Status of the bulk modulus, Young's modulus and minimum optical phonon frequency calculations for crystals of space group C2/m that contain oxygen

This report covers 12 crystals of space group C2/m that contain oxygen. For each of them I calculated the bulk modulus, Young's modulus and minimum optical phonon frequency with PET-OMat-S in UPET, and the table gives the values.

| crystal | bulk modulus (GPa) | Young's modulus (GPa) | min. optical phonon at Γ (cm⁻¹) |
|---|---|---|---|
| Na2TaO3 | 89 | 138.3 | 84.3 |
| HfV2IrO8 | 227 | 251.6 | 71.1 |
| V2NiSnO8 | 77 | 117.6 | 136.2 |
| Ca2HfPtO6 | 140 | 171.8 | 69.5 |
| Nb2NiSnO8 | 72 | 109.2 | 125.3 |
| Hf2TiNbO8 | 211 | 239.7 | 37.0 |
| HfTa3O8 | 236 | 250.1 | −169.1 |
| LiFePd2O4 | 105 | 152.5 | 103.2 |
| Ta2NiSnO8 | 73 | 108.4 | 97.8 |
| Sr3CdFe2O6 | 87 | 119.2 | −56.5 |
| ScIn2Cu3O6 | 123 | 119.1 | 63.4 |
| NbV2FeO8 | 202 | 237.4 | −125.7 |

Among these results, HfTa3O8 has the lowest minimum optical phonon frequency (−169.1 cm⁻¹) and V2NiSnO8 the highest minimum optical phonon frequency (136.2 cm⁻¹). Broadly, a crystal with a higher bulk modulus has a lower minimum optical phonon frequency in these results. The trend does not hold for HfV2IrO8 and Sr3CdFe2O6. Although the bulk modulus of HfV2IrO8 is higher (227 GPa compared with 87 GPa), its minimum optical phonon frequency of 71.1 cm⁻¹ is higher than the −56.5 cm⁻¹ of Sr3CdFe2O6. The minimum optical phonon frequency drops steadily along V2NiSnO8 136.2 cm⁻¹, Nb2NiSnO8 125.3 cm⁻¹, Ta2NiSnO8 97.8 cm⁻¹, where one element is replaced by the next one down its group. Among the crystals that contain tin, 3 in all, the minimum optical phonon frequency averages 119.8 cm⁻¹, against 8.6 cm⁻¹ for the others.

A note on the phonon table: I give imaginary frequencies as negative values. Wherever one appears, the structure is not stable in the form shown.